### Point defects in crystals that contain aluminium: maximum shift of a host atom, outward shift of the neighbours and maximum gap near the Fermi level

Each row gives one of 10 point defects in crystals that contain aluminium. The columns hold the maximum shift of a host atom, outward shift of the neighbours and maximum gap near the Fermi level, as calculated with PBE in GPAW.

```
crystal     crystal structure                                                       defect  max. shift of a host atom (Å)  mean outward shift of neighbours (Å)  max. gap near the Fermi level (eV)
GaAlAs2                    C2            Ga-on-Al antisite (site 2 of 2), cell of 36 atoms                            0.0                                 0.013                               0.840
Sc4AlInN6                Cmmm            Al-on-Sc antisite (site 1 of 2), cell of 24 atoms                            0.1                                −0.068                               0.645
Al2CdTe4                  I-4                          Al-on-Cd antisite, cell of 35 atoms                            0.1                                −0.139                               1.520
AlInAsP                   R3m                           P-on-In antisite, cell of 28 atoms                            0.2                                −0.058                               0.442
AlIn3N4                  P3m1                   In vacancy (site 1 of 3), cell of 31 atoms                            0.3                                 0.194                               0.231
Al2GaInSe4                  –  Se vacancy (next to 2 Al and 1 Ga), sheet, cell of 31 atoms                            0.4                                −0.179                               1.120
AlGa4As5                   Cm                   As vacancy (site 3 of 5), cell of 29 atoms                            0.5                                −0.217                               0.646
Al2AsP                    R3m                                  P vacancy, cell of 27 atoms                            0.6                                −0.172                               0.945
Al3Ga5As8                  Cm                   As vacancy (site 5 of 8), cell of 31 atoms                            0.8                                −0.205                               0.360
AlGaS3                   C2/m          S vacancy (next to 3 Al and 1 Ga), cell of 29 atoms                            0.9                                −0.004                               1.276
```

These data show no clear trend of outward shift of the neighbours with maximum gap near the Fermi level. The largest maximum gap near the Fermi level here is 1.520 eV, for the Al-on-Cd antisite in Al2CdTe4. The smallest is 0.231 eV, for the In vacancy in AlIn3N4.